## Volume per atom and density of crystals that contain oxygen

Below are volume per atom and density of 8 crystals that contain oxygen. The values come from PBEsol+rVV10 calculations run in VASP. Mean atomic mass is not a calculated result. It follows from the formula.

```
crystal          volume per atom (Å³)  density (g/cm³)  mean atomic mass (u)
Eu2O3 (P-3m1)                   13.93             8.39                 70.38
WO3 (P4/nmm)                    13.89             6.93                 57.96
CaO (I4_1md)                    13.44             3.46                 28.04
BaTiO3 (P4mm)                   12.73             6.08                 46.64
Cu2O (Pn-3m)                    12.56             6.31                 47.70
SnO2 (rutile)                   12.16             6.86                 50.24
BPO4 (I-4)                      10.52             2.78                 17.63
NiO (rock salt)                  8.67             7.15                 37.35
```

Eu2O3 has the highest density, 8.39 g/cm³. BPO4 has the lowest, 2.78 g/cm³. A higher density generally goes with a higher mean atomic mass, though not in every case. An exception: NiO has a higher density than Cu2O (7.15 g/cm³, 6.31 g/cm³), while its mean atomic mass of 37.35 u is lower than the 47.70 u of Cu2O. Cu2O is less dense than NiO although its atoms are heavier. The reason is space: its volume per atom is 12.56 Å³, against 8.67 Å³ for NiO. Density is mean atomic mass over volume per atom, so the extra room decides it.